Using VASP 6.6.1 with HSE06+D3, the density, band gap and mean nearest-neighbour distance were calculated for 10 crystals of space group P6_3/mmc, and the results are collected below. Mean atomic mass is included as a quantity fixed by the formula, independent of the calculations.

| crystal | density (g/cm³) | mean atomic mass (u) | band gap (eV) | mean nearest-neighbour distance (Å) |
|---|---|---|---|---|
| N | 1.1 | 14 | 9.24 | 1.102 |
| AlS | 2.2 | 30 | 2.47 | 2.301 |
| AlSe | 3.5 | 53 | 1.99 | 2.440 |
| GaS | 3.8 | 51 | 2.55 | 2.327 |
| InS | 4.5 | 73 | 1.78 | 2.515 |
| GaSe | 4.9 | 74 | 1.95 | 2.453 |
| MoS2 | 5.0 | 53 | 1.55 | 2.381 |
| MoSe2 | 7.0 | 85 | 1.43 | 2.506 |
| WS2 | 7.6 | 83 | 1.67 | 2.391 |
| WSe2 | 9.4 | 114 | 1.52 | 2.514 |

The highest density in the table belongs to WSe2 (9.4 g/cm³). The lowest belongs to N (1.1 g/cm³). Crystals with a higher mean atomic mass tend to have a higher density as well. The tendency does not hold for InS compared with MoS2. Although the mean atomic mass of InS is higher, 73 u as opposed to 53 u, its density of 4.5 g/cm³ is lower than the 5.0 g/cm³ of MoS2. The atoms of InS take up more room than those of MoS2, at 26.8 Å³ against 17.6 Å³ per atom. This accounts for the lower density of InS, even though its atoms are heavier on average. The density increases monotonically along the series AlS 2.2 g/cm³, GaS 3.8 g/cm³, InS 4.5 g/cm³, in which only one element changes down its group.